Density of states near the Fermi level and work function of films with (11-20) faces

This table covers 14 films with (11-20) faces. Their density of states near the Fermi level and work function were calculated with optB86b-vdW using VASP 6.6.1. The geometries used here come from an earlier relaxation with PBEsol.

```
crystal         crystal structure                    film  DOS within 0.2 eV of the Fermi level (states/eV per atom)  work function (eV)
Ti3Ta2(11-20)                   –  7 Å, Ta at the surface                                                        1.4                4.04
NbN(11-20)              NiAs type                   8.9 Å                                                        0.4                4.12
Bi(11-20)                    R-3m                  13.6 Å                                                        0.3                4.15
CoAg(11-20)               WC type                   9.3 Å                                                        1.2                4.45
Si2GeC(11-20)                 R3m                  10.1 Å                                                        0.3                4.57
WSiC2(11-20)                 P3m1                   4.6 Å                                                        0.4                4.60
HfNb2B6(11-20)                  –  9 Å, Hf at the surface                                                        0.1                4.62
TaN(11-20)                WC type                   8.8 Å                                                        0.5                4.66
Ti3Ni2(11-20)                   –  7 Å, Ni at the surface                                                        1.0                4.66
CuAuSn2(11-20)              P-3m1                   8.5 Å                                                        0.4                4.67
CoCu(11-20)               WC type                   8.6 Å                                                        1.1                4.68
Al3CoCu(11-20)               P3m1                   6.1 Å                                                        0.6                4.79
MnTe(11-20)              wurtzite                   8.9 Å                                                        0.6                4.79
NiS(11-20)                    R3m                   4.7 Å                                                        0.7                5.29
```

In this set the work function is largest for NiS(11-20) (5.29 eV) and smallest for Ti3Ta2(11-20) (4.04 eV). No clear relation between work function and density of states near the Fermi level appears in this table. Close in work function at 4.67 eV and 4.68 eV, CuAuSn2(11-20) and CoCu(11-20) stand well apart in density of states near the Fermi level, at 0.4 states/eV per atom and 1.1 states/eV per atom.